Table of effective electron mass, effective hole mass and band gap for crystals of three elements

This entry gives the calculated effective electron mass, effective hole mass and band gap for 14 crystals of three elements, obtained with PBEsol in GPAW 26.7.0. The mean atomic mass does not come from the calculations. It follows from the formula.

| crystal | structure | electron mass (mₑ) | hole mass (mₑ) | mean atomic mass (u) | band gap (eV) |
|---|---|---|---|---|---|
| SiCO4 | P6_3 | 0.58 | 1.557 | 17 | 6.05 |
| TiSi4C5 | P3m1 | 1.20 | 0.746 | 22 | 1.03 |
| Sn2Sb2O7 | P2_1/c | 1.38 | 2.584 | 54 | 1.53 |
| KZnAs | P-6m2 | 0.05 | 0.156 | 60 | 0.31 |
| SnPb3F12 | P4/mmm | 0.41 | 0.832 | 61 | 1.74 |
| KAuO2 | P2_1/c | 0.80 | 1.395 | 67 | 0.88 |
| Mg4Te3Se | I-42m | 0.19 | 0.435 | 70 | 2.20 |
| HfZnP2 | R3m | 0.82 | 0.571 | 76 | 0.46 |
| ScAgSe2 | R3m | 0.61 | 0.298 | 78 | 0.66 |
| Ag2SeBr6 | Fm-3m | 0.24 | 0.902 | 86 | 0.73 |
| NaAgTe | P4/nmm | 0.07 | 0.153 | 86 | 0.38 |
| CdHgS2 | Pca2_1 | 0.04 | 0.133 | 94 | 0.30 |
| Rb2Pd3Te4 | Fddd | 0.50 | 0.632 | 111 | 0.41 |
| Pb3SeS2 | P31m | 0.26 | 0.230 | 127 | 1.08 |

The table places Sn2Sb2O7 at the top in effective hole mass with 2.584 mₑ and CdHgS2 at the bottom with 0.133 mₑ. The table shows a tendency for the effective hole mass to be larger when the effective electron mass is larger. Compared with Ag2SeBr6, ScAgSe2 has a larger effective electron mass (0.61 mₑ against 0.24 mₑ) and still an effective hole mass that is smaller (0.298 mₑ against 0.902 mₑ). A mean effective hole mass of 1.845 mₑ holds for the 3 crystals that contain oxygen, against 0.463 mₑ for the rest.